# Point defects in crystals that contain nickel: density of states near the Fermi level and maximum atomic spin moment

Below are density of states near the Fermi level and maximum atomic spin moment of 7 point defects in crystals that contain nickel. All values were calculated with PW91 in FLEUR MaX-R8.1. The structures used here are PBE relaxations.

| crystal | crystal structure | defect | DOS within 0.4 eV of the Fermi level (states/eV per atom) | max. spin moment of an atom (μB) |
|---|---|---|---|---|
| FeCo3Ni3Pt | P4mm | 16.7% Cu, −1.5% biaxial strain in the (001) plane | 1.1 | 2.764 |
| FeCo2Ni | P4/mmm | 12.5% Zn | 0.9 | 2.693 |
| FeNiPt2 | P4/mmm | 25% Cu | 0.9 | 3.177 |
| Fe3CoNi8 | Pmmm | 12.5% Au | 0.9 | 2.932 |
| CoNiRu | P3m1 | 25% Au | 1.4 | 1.787 |
| MnNiGe | P6_3/mmc | 25% Au | 0.6 | 3.609 |
| Al2NiCu | Cm | 25% Fe | 0.3 | 1.181 |

The largest maximum atomic spin moment belongs to MnNiGe with 25% Au (3.609 μB), the smallest to Al2NiCu with 25% Fe (1.181 μB). In this table the density of states near the Fermi level and the maximum atomic spin moment show no clear relation.